# Crystals of three elements compared by elastic constant C44, Poisson's ratio and density

The table below lists the elastic constant C44, Poisson's ratio and density of 17 crystals of three elements, all calculated with PET-OMAD-S in UPET.

```
crystal,structure,C44 (GPa),Poisson's ratio,density (g/cm³)
GaIn3N4,P-43m,85.7,0.31,6.776
SrSnO3,cubic perovskite,80.2,0.25,6.316
CaNi2Si2,I4/mmm,69.1,0.29,4.765
Ti3InC,Pm-3m,66.4,0.27,6.065
HfIrSb,half-Heusler,61.0,0.35,13.253
ZrPdSn,half-Heusler,55.9,0.32,8.382
SrGa2H2,P-3m1,41.4,0.18,5.073
CuBSe2,P3m1,39.8,0.37,5.630
SrSi2Sn2,P-3m1,37.7,0.25,4.947
LiBe2Ge2,P4/nmm,33.3,0.27,3.982
GaAl3As4,R3m,31.8,0.27,4.089
YCuAs2,P4/nmm,28.9,0.31,6.934
AgPtBi2,P-3m1,26.3,0.36,12.562
Li2CuAs,P6_3/mmc,23.6,0.21,4.335
LiInSn,half-Heusler,22.6,0.30,5.361
CrWO6,P4/nmm,22.5,0.18,4.908
Co2PF,R-3m,11.1,0.41,6.991
```

- Crystals with a higher density mostly have a higher Poisson's ratio as well, although this is a tendency rather than a strict rule.
- A counterexample is found in SrGa2H2 and LiBe2Ge2: 5.073 g/cm³ against 3.982 g/cm³ in density, so SrGa2H2 has the higher density, but 0.18 against 0.27 in Poisson's ratio, so its Poisson's ratio is lower.
- A second exception is SrSnO3 compared with CaNi2Si2: the density of SrSnO3 is higher (6.316 g/cm³ against 4.765 g/cm³), yet its Poisson's ratio is lower (0.25 against 0.29).